Below are 8 crystals of space group P3m1. For each one, VASP calculations at the PBEsol level give the formation energy, volume per atom, density and net spin moment per atom shown.

| crystal | formation energy (eV/atom) | volume per atom (Å³) | density (g/cm³) | net moment per atom (μB) |
|---|---|---|---|---|
| HfCo2Cu | 0.30 | 13.350 | 11.2 | 0.8 |
| Co5Ru3 | 0.12 | 11.614 | 10.7 | 0.8 |
| Fe2Co5Pd3 | 0.12 | 12.001 | 10.0 | 1.4 |
| Mn2PBr | 0.04 | 19.065 | 4.8 | 1.8 |
| TiTa2AlCo8 | −0.30 | 11.857 | 10.6 | 0.3 |
| TiCrN2 | −1.25 | 8.870 | 6.0 | 0.5 |
| MgCdCuO3 | −1.34 | 12.987 | 5.3 | 0.1 |
| MnZn5O6 | −1.44 | 12.064 | 5.5 | 0.4 |

As the net spin moment per atom rises, the formation energy tends to rise too. Compare Mn2PBr and HfCo2Cu: the net spin moment per atom is 1.8 μB for Mn2PBr and 0.8 μB for HfCo2Cu, while the formation energy is 0.04 eV/atom and 0.30 eV/atom. So Mn2PBr has the larger net spin moment per atom but a lower formation energy. Mn2PBr has the largest net spin moment per atom in the table, 1.8 μB, and MgCdCuO3 has the smallest, 0.1 μB.